Listed below are 11 crystals of three elements with their minimum direct gap and volume per atom, as obtained from r2SCAN calculations in GPAW. The mean atomic mass listed in the table follows from the formula of each crystal rather than from the computed results.

\begin{tabular}{lrrrr}
\hline
crystal & structure & minimum direct gap (eV) & mean atomic mass (u) & volume per atom (Å³) \\
\hline
SnPbTe2 & P4/mmm & 0.2 & 145.28 & 33.5 \\
ScBiO3 & R3c & 3.7 & 60.39 & 13.8 \\
CsCu3S2 & P-3m1 & 2.0 & 64.61 & 27.4 \\
SrCN2 & R-3m & 4.5 & 31.91 & 17.2 \\
AlAsO4 & I-4 & 5.3 & 27.65 & 16.3 \\
Ba2SnO4 & I4/mmm & 3.8 & 65.34 & 16.5 \\
Pb2SeS & P-4m2 & 1.1 & 131.36 & 37.8 \\
Al3P2N & P3m1 & 0.6 & 26.15 & 16.9 \\
CsTlCl3 & Fm-3m & 1.8 & 88.73 & 34.7 \\
Na3YCl6 & P2\_1/c & 5.8 & 37.06 & 24.8 \\
TlGeI3 & R3m & 1.1 & 131.54 & 43.6 \\
\hline
\end{tabular}

The largest volume per atom in the table is found for TlGeI3 (43.6 Å³), the smallest for ScBiO3 (13.8 Å³). In general, a larger volume per atom goes with a higher mean atomic mass in this table, although the relation does not hold for every pair. Against this tendency, the mean atomic mass of Al3P2N (26.15 u) is lower than that of ScBiO3 (60.39 u), even though the volume per atom of Al3P2N (16.9 Å³) is larger than that of ScBiO3 (13.8 Å³).